Manganese-doped crystals and their calculated maximum atomic spin moment and maximum gap near the Fermi level

This table gives the maximum atomic spin moment and maximum gap near the Fermi level of 16 manganese-doped crystals, as obtained from PBEsol calculations carried out in GPAW 26.7.0.

```
crystal	crystal structure	defect	max. spin moment of an atom (μB)	max. gap near the Fermi level (eV)
HfSiO4	I4_1/amd	Mn-doped, cell of 36 atoms	3.1	2.109
YF3	ReO3 type	Mn-doped, cell of 32 atoms	3.7	1.680
CsLi2Cl3	Cmcm	Mn-doped, cell of 24 atoms	3.6	1.532
CdZnS2	P3m1	Mn-doped, cell of 32 atoms	4.1	0.985
CuCSN	R3m	Mn-doped, cell of 32 atoms	3.2	0.822
CrF3	R-3c	Mn-doped, cell of 32 atoms	3.9	0.805
MgZnO2	P3m1	Mn-doped, cell of 36 atoms	4.2	0.785
LuAgO2	R-3m	Mn-doped, cell of 28 atoms	3.7	0.759
ZnCd2Te3	I-4m2	Mn-doped, cell of 30 atoms	4.1	0.699
CdS	Imm2	Mn-doped, −1% biaxial strain in the (110) plane, cell of 32 atoms	4.1	0.670
BiFeO3	R3c	Mn-doped, cell of 30 atoms	3.6	0.501
NaYCo4O8	F-43m	Mn-doped, cell of 28 atoms	2.3	0.495
Cd5Te4Se	R3m	Mn-doped, cell of 30 atoms	4.1	0.392
FeBO3	R-3c	Mn-doped, cell of 40 atoms	3.8	0.390
BiSbTe3	–	Mn-doped, sheet, cell of 20 atoms	3.5	0.349
Cu2O	Pn-3m	Mn-doped, cell of 24 atoms	3.7	0.269
```

At the two ends of the range in maximum gap near the Fermi level are Mn-doped HfSiO4, with 2.109 eV, and Mn-doped Cu2O, with 0.269 eV. The maximum gap near the Fermi level does not follow the maximum atomic spin moment in any obvious way here.